Computed minimum optical phonon frequency and elastic constant C12 of crystals of space group R-3m

The minimum optical phonon frequency and elastic constant C12 in the following table were computed in UPET with PET-OMat-S, for 12 crystals of space group R-3m.

| crystal | min. optical phonon at Γ (cm⁻¹) | C12 (GPa) |
|---|---|---|
| NbMo | 169.03 | 146.64 |
| GdIr3 | 20.84 | 189.29 |
| Zn2Cu5 | 45.36 | 90.34 |
| V5C2N3 | 100.95 | 169.96 |
| FeCoC4 | −192.02 | 6165.29 |
| SnC | 72.33 | 56.00 |
| AgAuPb6 | 11.66 | 48.89 |
| CsLaCl4 | 41.34 | 19.86 |
| YInP2 | 84.98 | 53.99 |
| Ti2Fe4SnC | −285.64 | 111.08 |
| HfPbH6 | −37.83 | 75.26 |
| Ni4Rh | 82.20 | 146.90 |

- The minimum optical phonon frequency ranges from −285.64 cm⁻¹ for Ti2Fe4SnC to 169.03 cm⁻¹ for NbMo.
- The minimum optical phonon frequency does not follow the elastic constant C12 in any obvious pattern here.
- Taking the 4 crystals that contain carbon on their own, their minimum optical phonon frequency averages −76.09 cm⁻¹, against 52.20 cm⁻¹ for the rest.

You will see some negative values among the phonon frequencies. These are how imaginary frequencies are written here, and an imaginary frequency tells us the structure is not stable as given.